The table below lists the band gap, electron affinity and ionisation energy of 10 films with (010) faces. All values were calculated with AM05 in SIESTA 5.4.2. The calculations rest on crystal structures obtained beforehand by relaxation with PBE.

| crystal | crystal structure | film | band gap (eV) | electron affinity (eV) | ionisation energy (eV) |
|---|---|---|---|---|---|
| NaAlO2(010) | Pna2_1 | 7.1 Å | 3.064 | 2.500 | 5.6 |
| HfO2(010) | P2_1/c | 5.2 Å | 2.374 | 1.299 | 3.7 |
| Ba2LaNbO6(010) | C2/m | 9.2 Å | 2.349 | 2.408 | 4.8 |
| Ga2S3(010) | Cc | 6.6 Å | 2.023 | 3.803 | 5.8 |
| Ga3AlAs4(010) | Cm | 4.1 Å | 1.798 | 3.418 | 5.2 |
| AlGa4As5(010) | Cm | 4.1 Å | 1.767 | 3.432 | 5.2 |
| Sc2AlIn2N5(010) | Imm2 | 9.1 Å | 1.284 | 2.647 | 3.9 |
| Li2PdO2(010) | Immm | 7.6 Å | 0.736 | 3.337 | 4.1 |
| GaInAsP(010) | Pmc2_1 | 21.5 Å | 0.661 | 4.061 | 4.7 |
| Ga3SbAs2(010) | Imm2 | 18.8 Å | 0.427 | 4.061 | 4.5 |

The values of the band gap span the interval between 0.427 eV, found for Ga3SbAs2(010), and 3.064 eV, found for NaAlO2(010). The table shows a tendency for the band gap to decrease as the electron affinity increases, such that crystals with a larger electron affinity mostly have a smaller band gap. A counterexample is provided by Ga2S3(010) and Sc2AlIn2N5(010). With an electron affinity of 3.803 eV, Ga2S3(010) exceeds the 2.647 eV of Sc2AlIn2N5(010) in this respect, yet its band gap is larger: 2.023 eV, as opposed to 1.284 eV for Sc2AlIn2N5(010). Another exception concerns AlGa4As5(010), whose electron affinity of 3.432 eV is larger than the 3.337 eV of Li2PdO2(010), while its band gap of 1.767 eV is nonetheless larger than the 0.736 eV of Li2PdO2(010). Among the crystals in the table, 4 contain arsenic. Their mean band gap is 1.163 eV, compared with 1.972 eV for the remainder.